### Density and minimum direct gap calculated for crystals that contain oxygen

In this example, 9 crystals that contain oxygen are compared. Their density and minimum direct gap were calculated with r2SCAN, using VASP 6.6.1.

```
crystal    structure  density (g/cm³)  minimum direct gap (eV)
YAuO2       P6_3/mmc             7.99                     3.08
TiAl2PbO6      I-42m             6.67                     1.46
NaSr2AuO4     P4/mmm             6.44                     1.84
NaBiO3          C2/m             6.19                     1.62
Nb2SbAsO8         P1             5.24                     2.19
Rb2KNb3O9       P3m1             5.20                     3.10
Rb2KTaO8       I-42m             4.46                     3.96
LaScB2O6         R-3             4.23                     5.31
NaPCO            R3m             1.68                     3.41
```

Of all crystals in the table, LaScB2O6 has the largest minimum direct gap, 5.31 eV, while TiAl2PbO6 has the smallest minimum direct gap, 1.46 eV. In general, the minimum direct gap tends to be smaller where the density is higher. This is a tendency, not a strict rule. Not all crystals follow the trend, as YAuO2 and NaBiO3 show. The density is higher for YAuO2 (7.99 g/cm³ versus 6.19 g/cm³), but the minimum direct gap of YAuO2, 3.08 eV, is larger than that of NaBiO3, 1.62 eV.